Table of density and effective electron mass for crystals that contain nitrogen

The table lists the density and effective electron mass of 11 crystals that contain nitrogen, calculated with r2SCAN+SOC in the unnamed code. The listed mean atomic mass derives from composition alone, not from the calculations.

```
crystal           density (g/cm³)  mean atomic mass (u)  electron mass (mₑ)
BN (wurtzite)                3.49                  12.4               0.406
Ga5In3N8 (P3m1)              6.47                  50.3               0.109
ScBN2 (R3m)                  3.48                  20.9               1.386
ScIn2BN4 (P3m1)              5.40                  42.7               0.208
ZnWN2 (P6_3/mmc)            11.72                  69.3               0.467
Sc3Ga5N8 (P3m1)              4.94                  37.2               0.227
GaN (wurtzite)               6.11                  41.9               0.184
MgWN2 (P6_3/mmc)            10.13                  59.0               0.478
Sc3In2N5 (Immm)              6.07                  43.5               0.344
AlN (wurtzite)               3.27                  20.5               0.308
InBN2 (R3m)                  6.05                  38.4               0.187
```

Ga5In3N8 sits at the bottom of the effective electron mass range with 0.109 mₑ, and ScBN2 at the top with 1.386 mₑ. No clear trend connects density with effective electron mass in this set. The effective electron mass decreases steadily down the group: BN 0.406 mₑ, AlN 0.308 mₑ, GaN 0.184 mₑ. For BN and ScBN2, the density is almost the same, 3.49 g/cm³ and 3.48 g/cm³, whereas the effective electron mass is clearly different, 0.406 mₑ and 1.386 mₑ.